Calculated estimated Vickers hardness, longitudinal speed of sound and minimum optical phonon frequency of crystals of space group Cm

The calculations cover 16 crystals of space group Cm. They were run with SevenNet-0 in SevenNet. The table collects the resulting estimated Vickers hardness, longitudinal speed of sound and minimum optical phonon frequency.

<table>
<tr><th>crystal</th><th>estimated Vickers hardness (GPa)</th><th>longitudinal speed of sound (km/s)</th><th>min. optical phonon at Γ (cm⁻¹)</th></tr>
<tr><td>Al3Ga2P4N</td><td>5.3</td><td>6.508</td><td>87</td></tr>
<tr><td>Al6SbAsP4</td><td>5.1</td><td>6.456</td><td>65</td></tr>
<tr><td>AlGa2In3N6</td><td>10.0</td><td>6.285</td><td>85</td></tr>
<tr><td>Al4As3P</td><td>5.5</td><td>6.153</td><td>91</td></tr>
<tr><td>AlGa4P5</td><td>4.3</td><td>5.504</td><td>83</td></tr>
<tr><td>Al2In3BP6</td><td>4.0</td><td>5.308</td><td>40</td></tr>
<tr><td>Al2In3BAs6</td><td>3.4</td><td>4.230</td><td>36</td></tr>
<tr><td>Al4GaB3Sb8</td><td>2.6</td><td>4.032</td><td>42</td></tr>
<tr><td>Ga2In2SbP3</td><td>2.9</td><td>3.979</td><td>36</td></tr>
<tr><td>Al2Ga2Sb3As</td><td>2.8</td><td>3.965</td><td>53</td></tr>
<tr><td>Al2Ga3Sb4As</td><td>2.7</td><td>3.845</td><td>51</td></tr>
<tr><td>Si3GeSn6</td><td>2.3</td><td>3.804</td><td>39</td></tr>
<tr><td>Ga5InSb3As3</td><td>2.7</td><td>3.615</td><td>46</td></tr>
<tr><td>SiGe8Sn</td><td>2.0</td><td>3.593</td><td>44</td></tr>
<tr><td>AlGaIn2Sb4</td><td>2.0</td><td>3.336</td><td>41</td></tr>
<tr><td>AlIn5Sb6</td><td>1.9</td><td>3.286</td><td>36</td></tr>
</table>

The range of the estimated Vickers hardness runs from 1.9 GPa for AlIn5Sb6 to 10.0 GPa for AlGa2In3N6. A higher longitudinal speed of sound usually means a higher estimated Vickers hardness in this table. The link is a tendency, not an exact one. One exception is Al3Ga2P4N against AlGa2In3N6. Al3Ga2P4N has the higher longitudinal speed of sound (6.508 km/s against 6.285 km/s). Yet its estimated Vickers hardness is lower: 5.3 GPa against 10.0 GPa.